The mean nearest-neighbour distance, band gap and effective hole mass of 17 crystals that contain aluminium were computed with r2SCAN in VASP 6.6.1. The table collects the results. The mean atomic mass is not a calculated result. It follows from the formula.

| crystal | structure | mean atomic mass (u) | mean nearest-neighbour distance (Å) | band gap (eV) | hole mass (mₑ) |
|---|---|---|---|---|---|
| AlB3As2N2 | Cm | 29.66 | 1.78 | 0.37 | 0.342 |
| La2AlCu3O6 | C2/m | 49.29 | 1.93 | 2.34 | 2.446 |
| CaHfAl2O6 | I-42m | 36.85 | 1.95 | 3.61 | 1.028 |
| LaYAl2O6 | R3 | 37.78 | 2.01 | 4.62 | 1.948 |
| Sc3AlN4 | Imm2 | 27.23 | 2.05 | 1.26 | 0.393 |
| Y3Al4N7 | C2/m | 33.76 | 2.06 | 1.63 | 0.618 |
| AlB2SbP2 | P3m1 | 38.72 | 2.13 | 0.58 | 0.277 |
| Al4PN3 | Pm-3m | 22.62 | 2.18 | 1.23 | 0.437 |
| LaAlInN3 | P3m1 | 53.79 | 2.28 | 0.87 | 0.677 |
| Mg3Al2S6 | R3 | 29.02 | 2.29 | 3.65 | 2.116 |
| AlGa2InS6 | R3 | 47.36 | 2.40 | 1.49 | 0.648 |
| Al3As2P | Cm | 43.63 | 2.41 | 1.75 | 0.344 |
| AlGa3Cd2Se8 | C2 | 78.05 | 2.45 | 2.04 | 0.399 |
| Al3GaFe2 | C2 | 43.73 | 2.48 | 0.33 | 0.275 |
| AlIn4As3P2 | Cm | 77.30 | 2.52 | 0.80 | 0.148 |
| AlIn2SbP2 | I-4m2 | 73.39 | 2.53 | 0.80 | 0.178 |
| LiHfAlPd | F-43m | 79.71 | 2.72 | 0.92 | 0.597 |

In general, a larger band gap goes with a larger effective hole mass, with some exceptions. Al3As2P and LaAlInN3 go against this tendency. The band gap of Al3As2P is larger (1.75 eV against 0.87 eV), yet its effective hole mass is smaller (0.344 mₑ against 0.677 mₑ). Although CaHfAl2O6 and Mg3Al2S6 have similar band gaps, 3.61 eV and 3.65 eV, their effective hole masses of 1.028 mₑ and 2.116 mₑ are clearly different. The mean effective hole mass is 1.807 mₑ over the 3 crystals that contain oxygen and 0.532 mₑ over the remaining ones.